**A table of density of states near the Fermi level, distance to the site's neighbours and change in volume per atom for point defects in crystals that contain carbon**

The density of states near the Fermi level, distance to the site's neighbours and change in volume per atom of 11 point defects in crystals that contain carbon fill the table below. None of these numbers is measured. Quantum ESPRESSO 7.5 computes them all with PBE.

```
crystal   crystal structure                      defect  DOS within 0.4 eV of the Fermi level (states/eV per atom)  mean distance to neighbours (Å)  change in volume (%)
Si4GeC3               P-43m                     16.7% N                                                      0.077                             1.99                -0.890
Si5C                   P3m1   B-doped, cell of 24 atoms                                                      0.112                             2.01                -4.963
Si2GeC                 P3m1                       25% B                                                      0.153                             2.05                 1.073
Hf4CN                  Cmmm                       25% V                                                      0.567                             2.05                -8.271
Ti2NbCN2              P-3m1                    11.1% Ta                                                      0.382                             2.15                 0.152
Ti5Al2C3               R-3m                     16.7% B                                                      0.440                             2.20                 1.321
HfTaNbC3               I4mm                     16.7% B                                                      0.318                             2.29                 1.473
Nb2WCN2                P3m1  Cl-doped, cell of 24 atoms                                                      0.233                             2.34                 3.109
Hf3CN2                P-3m1                       25% B                                                      0.282                             2.36                 3.096
Zr3CN                   R3c                     12.5% S                                                      0.586                             2.48                 1.762
Ti2GeC             P6_3/mmc                    12.5% Al                                                      0.408                             2.94                 0.406
```

Ti2GeC with 12.5% Al has the largest distance to the site's neighbours in the table, 2.94 Å, while Si4GeC3 with 16.7% N has the smallest, 1.99 Å. Where the change in volume per atom is larger, the distance to the site's neighbours tends to be larger too. Compare HfTaNbC3 with 16.7% B with Ti2GeC with 12.5% Al. The change in volume per atom is larger for HfTaNbC3 with 16.7% B, 1.473 % against 0.406 %, and still the distance to the site's neighbours of HfTaNbC3 with 16.7% B is smaller: 2.29 Å against 2.94 Å.